**Calculation of band gaps for crystals that contain oxygen**

The table lists the band gaps of 8 crystals that contain oxygen, as calculated with PBE0@PBE in GPAW. All calculations were performed on structures previously relaxed with PBEsol. Unlike the other columns, the mean atomic mass follows directly from the formula.

| crystal | mean atomic mass (u) | band gap (eV) |
|---|---|---|
| Sr2CaWO6 (Pmmn) | 50 | 5.350 |
| BaCaSb4O12 (P-31m) | 48 | 5.426 |
| SrGa2O4 (Cc) | 42 | 5.428 |
| Ba2ZrHfO6 (Fm-3m) | 64 | 5.916 |
| ZnCdS2O8 (Amm2) | 31 | 5.971 |
| SiGeO4 (C222_1) | 27 | 7.096 |
| Si3GeO8 (C2) | 24 | 7.517 |
| SiO2 (I4_1/amd) | 20 | 8.948 |

Of all entries, SiO2 has the largest band gap, at 8.948 eV, while Sr2CaWO6 has the smallest, at 5.350 eV. A tendency is seen for the mean atomic mass to fall as the band gap rises: a larger band gap mostly goes with a lower mean atomic mass.

Against the trend, a larger band gap is found for Ba2ZrHfO6 than for BaCaSb4O12 (5.916 eV and 5.426 eV), whereas the mean atomic mass of Ba2ZrHfO6 is higher: 64 u, compared with 48 u. Although Ba2ZrHfO6 and ZnCdS2O8 have almost equal band gaps (5.916 eV and 5.971 eV), their mean atomic masses are clearly different, at 64 u and 31 u. It is not shown by calculations of this kind whether all of these crystals can be made, and some of them exist only on paper.